Calculated values of volume per atom and density for crystals that contain silicon

The volume per atom and density of 13 crystals that contain silicon are listed in the table below. All values were calculated with r2SCAN+rVV10 in the unnamed plane-wave code.

```
crystal     structure  volume per atom (Å³)  density (g/cm³)
SiGeSn2O8        Cmmm                10.187              6.3
CoSi            P2_13                10.465              6.9
Co3NiSi4           R3                10.578              6.8
Co3PtSi4           R3                11.403              8.8
Ni3RuSi4           R3                11.454              7.1
Pt4SiGe         P-6m2                15.104             16.1
ZrRuSi2Ge2         C2                15.235              7.2
ZrNiSi2Ge2         C2                15.602              6.2
ZrSiGe           F222                17.197              6.2
Si5Ge4C          Imm2                18.521              4.0
Cs2SiF6         Fm-3m                18.744              4.0
PdSiS3           C2/m                20.728              3.7
SrSi2          P4_332                23.101              3.4
```

Values of the volume per atom range from 10.187 Å³ for SiGeSn2O8 to 23.101 Å³ for SrSi2. Crystals with a higher density tend to have a smaller volume per atom. One deviation is seen for Pt4SiGe compared with SiGeSn2O8: the density is higher for Pt4SiGe (16.1 g/cm³) than for SiGeSn2O8 (6.3 g/cm³), whereas the volume per atom of Pt4SiGe (15.104 Å³) is larger than that of SiGeSn2O8 (10.187 Å³). The higher density of Pt4SiGe compared with SiGeSn2O8 is due to its heavier atoms, with a mean atomic mass of 147 u against 39 u. This outweighs the larger volume per atom of Pt4SiGe. A mean volume per atom of 10.815 Å³ is obtained for the 3 crystals that contain cobalt, and one of 16.587 Å³ for the rest. Nearly matching densities (6.3 g/cm³ and 6.2 g/cm³) are found for SiGeSn2O8 and ZrSiGe, yet their volumes per atom of 10.187 Å³ and 17.197 Å³ are clearly distinct. Whether all of these crystals can be made is not shown by calculations of this kind, and several exist only on paper.